The band gaps of crystals that contain sulfur

Using PySCF and PBEsol0, I worked out the band gaps of 9 crystals that contain sulfur. The results are gathered in the table. The structures themselves come from an earlier relaxation with PBE. The mean atomic mass is not a result of the calculations. I read it off the formula.

```
crystal      structure  mean atomic mass (u)  band gap (eV)
Cd2SeS             R3m                    84            1.9
SnPb3Te3S       P4/mmm                   144            1.1
Cd2Hg2SeS3        Pmm2                   100            1.3
ZnCdHg2SeS3       Pmm2                    94            1.4
Cd4SeS3           Pmm2                    78            2.2
PbS          rock salt                   120            1.4
CuAg2TeS3Cl         Cm                    67            2.3
Pb2SeS            Pmm2                   131            1.5
SnPb3S4         P4/mmm                   109            1.0
```

- If I sort the table by band gap, CuAg2TeS3Cl comes out on top at 2.3 eV and SnPb3S4 at the bottom at 1.0 eV.
- As a rule of thumb, the mean atomic mass and the band gap pull in opposite directions here: where the mean atomic mass is higher, the band gap tends to be smaller.
- The rule does not hold for Pb2SeS compared with Cd2Hg2SeS3. Its mean atomic mass is higher (131 u versus 100 u), but its band gap is larger (1.5 eV versus 1.3 eV).
- On average, the band gap is 1.2 eV for the 4 crystals that contain lead and 1.8 eV for the rest.